### Calculated mean nearest-neighbour distance, density and band gap of crystals of four elements

The table below lists the mean nearest-neighbour distance, density and band gap of 11 crystals of four elements, which we calculate with PBE+D3(BJ) in CP2K 2026.2. The column for mean atomic mass comes from the formula alone.

```
crystal	structure	mean nearest-neighbour distance (Å)	mean atomic mass (u)	density (g/cm³)	band gap (eV)
LuAl2GaO6	R3	1.936	39.47	6.5	4.033
LaCuSO	P4/nmm	2.382	62.63	6.3	1.818
BaBiBrO2	I4mm	2.584	91.64	6.6	1.554
ZnCdTeSe	R3m	2.554	96.09	5.6	0.670
GaIn2AsP2	Imm2	2.451	72.71	4.9	0.458
GaCuTeS	I2_12_12_1	2.390	73.23	5.4	0.243
GaInCu2O4	P-3m1	1.925	46.95	6.1	0.152
AlGaPN	Pmm2	2.067	35.42	3.9	0.000
AlGaInSb3	P3m1	2.694	96.13	5.1	0.000
Ga2In5As6N	R3m	2.484	84.08	5.5	0.000
Cs2AgSbI6	P4/mmm	3.207	125.69	4.8	0.000
```

Crystals with a higher density mostly have a larger band gap as well. The tendency does not hold for Ga2In5As6N and GaIn2AsP2. With 5.5 g/cm³ against 4.9 g/cm³, Ga2In5As6N has the higher density, yet its band gap (0.000 eV) is smaller than that of GaIn2AsP2 (0.458 eV). A mean band gap of 1.889 eV holds for the 4 crystals that contain oxygen, against 0.196 eV for the remaining ones. The density of LuAl2GaO6 (6.5 g/cm³) is close to that of BaBiBrO2 (6.6 g/cm³), while their band gaps differ clearly: 4.033 eV against 1.554 eV.